Density and mean nearest-neighbour distance of crystals of space group P3m1 that contain carbon

Here 9 crystals of space group P3m1 that contain carbon appear with their density and mean nearest-neighbour distance, each computed with r2SCAN using VASP.

| crystal | density (g/cm³) | mean nearest-neighbour distance (Å) |
|---|---|---|
| SiSnPbC | 7.03 | 2.33 |
| Ti3Ta3Al2C4 | 8.40 | 2.26 |
| ZrTa5Ge3C3 | 9.97 | 2.24 |
| NbGeSnC | 6.62 | 2.22 |
| TaW2CN2 | 15.44 | 2.18 |
| GeSnC2 | 6.14 | 1.97 |
| TaSi5C6 | 4.96 | 1.91 |
| VSiC2 | 3.94 | 1.90 |
| GeC5 | 4.78 | 1.59 |

In most pairs of crystals, the one with the larger mean nearest-neighbour distance also has the higher density. Compare SiSnPbC with TaW2CN2: SiSnPbC has the larger mean nearest-neighbour distance (2.33 Å versus 2.18 Å) but the lower density (7.03 g/cm³ versus 15.44 g/cm³).

These results say nothing about whether every crystal here can actually be made. Some are known only from calculations.